### Results for single layers: minimum direct gap and ionisation energy

The table lists minimum direct gap and ionisation energy for 11 single layers, calculated with PBEsol in GPAW 26.7.0. Before these calculations, all structures were relaxed with r2SCAN+D3(BJ).

| crystal | minimum direct gap (eV) | ionisation energy (eV) |
|---|---|---|
| Pt2SnSe4S2 | 1.781 | 5.96 |
| HfS2 | 1.891 | 6.39 |
| HfTiS4 | 0.373 | 6.09 |
| CdMoTeO6 | 3.144 | 7.91 |
| HfS3 | 1.022 | 5.91 |
| ZrPtSn2Se8 | 0.381 | 5.80 |
| Hf2SnS6 | 1.570 | 6.57 |
| MoSe2 | 1.452 | 5.40 |
| Bi2Te3 | 1.223 | 5.42 |
| InS | 1.876 | 6.36 |
| Hf3SeS5 | 1.679 | 6.21 |

Among these crystals, CdMoTeO6 has the largest minimum direct gap, 3.144 eV, and HfTiS4 has the smallest, 0.373 eV. On the whole, minimum direct gap and ionisation energy rise together in this table: where the minimum direct gap is larger, the ionisation energy is mostly higher too. The tendency does not hold for MoSe2 and HfTiS4. Although the minimum direct gap of MoSe2 is larger (1.452 eV compared with 0.373 eV), its ionisation energy of 5.40 eV is lower than the 6.09 eV of HfTiS4.